# Mean nearest-neighbour distance and density of crystals of space group Pmm2 that contain oxygen

We ran PET-MAD-S 1.6 calculations in UPET 0.3.1 on 9 crystals of space group Pmm2 that contain oxygen, and what you see in the table are the resulting mean nearest-neighbour distance and density. The mean atomic mass column is just worked out from the formula of each crystal.

```
crystal    mean atomic mass (u)  mean nearest-neighbour distance (Å)  density (g/cm³)
BaZr2SnO6                  53.4                               2.1607            6.011
MgCd2SnO4                  54.0                               2.0580            5.756
Ta3VO10                    53.8                               1.8691            7.408
TiNbPb2O6                  65.1                               2.0777            8.443
KLaTi2O6                   37.0                               2.0829            5.153
HfTi2WO8                   48.8                               1.8861            4.624
K2TaNbO6                   44.8                               2.0863            5.752
TaVO5                      44.6                               1.7922            5.723
Nb2O5                      38.0                               1.9106            5.066
```

For mean nearest-neighbour distance, the two ends are BaZr2SnO6 at 2.1607 Å and TaVO5 at 1.7922 Å. Mean nearest-neighbour distance and density don't seem to be connected in any clear way for these crystals.